# Computed ionisation energy and band gap for films that contain lithium

We calculated the ionisation energy and band gap of 18 films that contain lithium with PBE in Quantum ESPRESSO. The results are collected in the table.

```
crystal            crystal structure                    film  ionisation energy (eV)  band gap (eV)
Li2TaNbO6(11-20)                 R-3                  10.4 Å                     6.8            3.2
Na2LiCo3O6(100)                 C2/m                   6.3 Å                     3.1            0.4
Li2CdSiGe2(11-20)                R3m                   4.3 Å                     3.9            0.5
Na3Li3Sb2(11-20)                P3m1                  10.1 Å                     3.4            0.7
LiLa2RuO6(010)                P2_1/c                  11.6 Å                     5.0            0.5
Li2ScBiS4(010)                  C2/m                   9.5 Å                     5.1            1.2
LiAlO2(11-20)                   R-3m                   8.5 Å                     5.9            3.5
LiO2(001)                       Pnnm                   5.3 Å                     4.6            0.4
Li3Sb(0001)                 P6_3/mmc                   4.2 Å                     3.1            1.3
Li3As(11-20)                  P6/mmm                   4.5 Å                     3.4            1.1
LiScS2(11-20)                   R-3m                   7.4 Å                     5.5            2.0
Li2AgBr3(010)                   C2/m                   6.0 Å                     6.1            2.8
Li4AgCl5(100)                 I4/mmm                   3.7 Å                     6.4            3.3
Li2HIO(001)                     Pnma                   9.9 Å                     5.8            3.7
LiHF2(11-20)                    R-3m                   6.1 Å                     8.9            7.5
Li2IrReO6(11-20)                 R-3                   5.1 Å                     4.9            0.4
Li3PSe2S2(110)                  Fmm2                   8.7 Å                     5.9            2.3
Li3Bi(0001)                        –  8 Å, Li at the surface                     3.1            0.9
```

Crystals with a larger band gap mostly have a higher ionisation energy as well. Li3Sb(0001) does not follow this tendency: its band gap is larger than that of Li2IrReO6(11-20) (1.3 eV compared with 0.4 eV), yet its ionisation energy is lower (3.1 eV compared with 4.9 eV).